For 10 point defects in crystals that contain carbon, density of states near the Fermi level, distance to the site's neighbours and change in volume per atom were computed at the PBEsol level with VASP 6.6.1, as listed below.

| crystal | crystal structure | defect | DOS within 0.4 eV of the Fermi level (states/eV per atom) | mean distance to neighbours (Å) | change in volume (%) |
|---|---|---|---|---|---|
| Ti5CN4 | R-3m | 20% Zr | 0.36 | 2.2319 | 5.43 |
| TaNb5C6 | R32 | S-doped, cell of 24 atoms | 0.47 | 2.3290 | 3.37 |
| MoSi3C4 | P3m1 | P-doped, cell of 32 atoms | 0.27 | 2.1835 | 3.18 |
| Zr5Al2C3 | R-3m | 25% Sn | 0.33 | 3.2010 | 0.71 |
| Hf4CN3 | Cmmm | 12.5% Zr | 0.25 | 2.2850 | 0.54 |
| Mo2C | Pbcn | 12.5% B | 0.55 | 2.1346 | 0.54 |
| SnGeSiC | R3m | Ga-doped, cell of 28 atoms | 0.11 | 1.9883 | 0.35 |
| Cr2GaC | P6_3/mmc | 12.5% N | 0.93 | 1.9282 | 0.08 |
| HfC | rock salt | 12.5% W | 0.23 | 2.2277 | −2.73 |
| Si3Ge2C | P3m1 | B-doped, cell of 24 atoms | 0.14 | 1.6382 | −4.01 |

- Zr5Al2C3 with 25% Sn has the largest distance to the site's neighbours in the table, 3.2010 Å, and B-doped Si3Ge2C the smallest, 1.6382 Å.
- Crystals with a larger change in volume per atom mostly have a larger distance to the site's neighbours as well.
- Compare Ti5CN4 with 20% Zr with Zr5Al2C3 with 25% Sn: change in volume per atom 5.43 % and 0.71 %, distance to the site's neighbours 2.2319 Å and 3.2010 Å. Here the larger change in volume per atom comes with the smaller distance to the site's neighbours.
- For the remaining entries the mean distance to the site's neighbours is 2.3339 Å, against 1.9367 Å for the 3 that contain silicon.